# Results for crystals that contain cobalt: density of states near the Fermi level, degree of spin polarisation near the Fermi level and maximum atomic spin moment

The density of states near the Fermi level, degree of spin polarisation near the Fermi level and maximum atomic spin moment shown here for 10 crystals that contain cobalt come from vdW-DF2 calculations run in SIESTA 5.4.2. The crystal structures had been relaxed with PBE before these calculations. No calculation is involved in the mean atomic mass, which is taken from the formula.

```
crystal,DOS within 0.2 eV of the Fermi level (states/eV per atom),mean atomic mass (u),degree of spin polarisation (%),max. spin moment of an atom (μB)
Al3CoPtRu (P4mm),0.308,73,7,0.4
CrCoGe2 (P2_1),0.698,64,11,1.0
Co6WMo (P-6m2),0.711,79,14,0.4
CoIr (R-3m),1.399,126,14,1.5
CoRu (R-3m),1.385,80,19,1.1
CoRh (R-3m),1.482,81,33,1.8
TiCo (CsCl type),0.927,53,45,0.9
Fe3Co2Pt (P-3m1),1.089,80,76,2.9
Co6PbSb (P4/mmm),1.653,85,81,1.1
LaCo5 (P6/mmm),1.637,72,82,1.4
```

As a rule, a higher degree of spin polarisation near the Fermi level goes with a higher density of states near the Fermi level in this table, though not in every case. Against the tendency, TiCo has a higher degree of spin polarisation near the Fermi level than CoIr (45 % against 14 %) and still a density of states near the Fermi level that is lower, 0.927 states/eV per atom against 1.399 states/eV per atom. Degree of spin polarisation near the Fermi level ranges from 7 % for Al3CoPtRu to 82 % for LaCo5.